The calculations used PBE as implemented in VASP. They were carried out for 10 crystals that contain ruthenium. The table gives the resulting density of states near the Fermi level, formation energy and mean nearest-neighbour distance. The mean atomic mass is not a result of the calculations. It follows from the formula.

\begin{tabular}{lrrrrr}
\hline
crystal & structure & DOS within 0.2 eV of the Fermi level (states/eV per atom) & formation energy (eV/atom) & mean atomic mass (u) & mean nearest-neighbour distance (Å) \\
\hline
CoRu7 & Im-3m & 1.9 & 0.5698 & 95.80 & 2.6246 \\
AgRu3 & P4/mmm & 1.3 & 0.3602 & 102.77 & 2.6646 \\
CuAgIrRu & P3m1 & 0.8 & 0.1767 & 116.18 & 2.6603 \\
RuWN & R3m & 0.5 & 0.1023 & 99.64 & 2.1598 \\
Pt2Ru3 & I4/mmm & 1.2 & 0.0214 & 138.67 & 2.6969 \\
RuB4 & Pnnm & 0.2 & -0.0004 & 28.86 & 1.8034 \\
Al4NiRu & R-3m & 0.6 & -0.3771 & 44.62 & 2.4878 \\
Co2RuSi6 & P-3m1 & 0.4 & -0.3944 & 43.05 & 2.3074 \\
FeRuBi2O6 & Cm & 0.5 & -1.0063 & 67.09 & 2.0346 \\
Sr2NbRuO6 & I4/m & 0.3 & -2.4523 & 46.52 & 2.1318 \\
\hline
\end{tabular}

The highest formation energy in the table belongs to CoRu7, with 0.5698 eV/atom. The lowest belongs to Sr2NbRuO6, with −2.4523 eV/atom. The formation energy and the density of states near the Fermi level tend to rise together. This holds for most, though not necessarily all, entries. Compare RuB4 with FeRuBi2O6. RuB4 has the higher formation energy of the two, −0.0004 eV/atom against −1.0063 eV/atom. Its density of states near the Fermi level is still lower, 0.2 states/eV per atom against 0.5 states/eV per atom. This pair is an exception.